Each row of the table belongs to one of 7 films that contain oxygen and gives mean nearest-neighbour distance and electron affinity, calculated with PBE+D3(BJ) in SIESTA.

| crystal | crystal structure | film | mean nearest-neighbour distance (Å) | electron affinity (eV) |
|---|---|---|---|---|
| Li2O(110) | antifluorite | 11.5 Å | 1.96 | 1.1 |
| Li2SO4(001) | P2_1/c | 8.0 Å | 1.62 | 1.3 |
| RbAlO2(010) | Pna2_1 | 4.0 Å | 1.97 | 1.8 |
| MgSiO3(10-11) | R-3 | 8.0 Å | 1.79 | 2.1 |
| Ba2LaSbO6(010) | C2/m | 12.1 Å | 2.20 | 2.3 |
| BaBiBrO2(100) | I4mm | 8.1 Å | 2.49 | 2.9 |
| Ag2O(111) | Pn-3m | 5.6 Å | 2.09 | 4.6 |

BaBiBrO2(100) shows the largest mean nearest-neighbour distance here (2.49 Å), Li2SO4(001) the smallest (1.62 Å). The electron affinity and the mean nearest-neighbour distance tend to rise together: a crystal whose electron affinity is larger usually has a larger mean nearest-neighbour distance. Compare Li2SO4(001) with Li2O(110): Li2SO4(001) has the larger electron affinity, 1.3 eV against 1.1 eV, and still its mean nearest-neighbour distance (1.62 Å) is smaller than that of Li2O(110) (1.96 Å).